### The net spin moment per atom and degree of spin polarisation near the Fermi level of crystals that contain sulfur from calculation

For 9 crystals that contain sulfur I computed the net spin moment per atom and degree of spin polarisation near the Fermi level with PBE. The calculations were carried out in CP2K, and the table summarizes the results. The crystal structures were relaxed beforehand with PBEsol. The mean atomic mass follows from the formula and does not depend on the calculations.

| crystal | structure | net moment per atom (μB) | mean atomic mass (u) | degree of spin polarisation (%) |
|---|---|---|---|---|
| MnAu2GeS4 | I-42m | 0.6 | 81.2 | 23.86 |
| InCo3BiS2 | R-3m | 0.1 | 80.7 | 52.38 |
| Mn2PdSe2S | P3m1 | 1.3 | 67.7 | 79.87 |
| RuPbSO3 | Amm2 | 0.2 | 64.7 | 11.32 |
| La2TiCoS6 | Fm-3m | 0.1 | 57.7 | 46.26 |
| Ba2VSiS6 | P-3m1 | 0.1 | 54.6 | 97.67 |
| Cr3S4 | C2/m | 1.1 | 40.6 | 44.30 |
| VAlS3 | R32 | 0.4 | 34.8 | 99.99 |
| Sc2MnSO3 | P-6m2 | 0.7 | 32.1 | 56.91 |

The mean atomic masses and net spin moments per atom in the table do not vary together in any evident manner. Splitting the table, the 3 crystals that contain manganese average 0.9 μB in net spin moment per atom, while the others average 0.3 μB.